The values in the following table are the maximum atomic spin moment and band gap on the k-point mesh of 13 crystals of space group P-1. I obtained them from r2SCAN calculations carried out in VASP. The structures used here had been relaxed beforehand with PBE+U, not with the method of the calculations themselves. A gap below 0.1 eV counts as zero. The mean atomic mass in the table is not a result of the calculations. It follows directly from the formula.

| crystal | mean atomic mass (u) | max. spin moment of an atom (μB) | gap on the k-point mesh (eV) |
|---|---|---|---|
| RbCr8O16 | 30.30 | 2.39 | 0.0 |
| Cr3Ag2Se6O18 | 39.09 | 2.87 | 0.0 |
| Sr2CrCuF10 | 34.34 | 2.55 | 0.0 |
| K4Mn3O6 | 32.09 | 3.53 | 0.2 |
| Ca2TiVO6 | 27.50 | 0.93 | 0.3 |
| RbKCo2O4 | 38.30 | 2.78 | 0.4 |
| Zn3Co2O5 | 39.40 | 2.64 | 0.7 |
| VTl2I6O18 | 55.89 | 0.99 | 0.8 |
| Rb2VI6O18 | 47.08 | 0.99 | 0.8 |
| BaFe2P2O8 | 33.77 | 3.62 | 1.1 |
| NaLi3Fe4O8 | 24.70 | 4.09 | 1.3 |
| YFeNiO4 | 38.21 | 4.01 | 1.5 |
| Rb2Zn3NiF10 | 38.48 | 1.76 | 2.8 |

Among the crystals that contain chromium, 3 in all, the band gap on the k-point mesh averages 0.0 eV. The remaining crystals average 1.0 eV. In this table the maximum atomic spin moment and the band gap on the k-point mesh show no clear relation.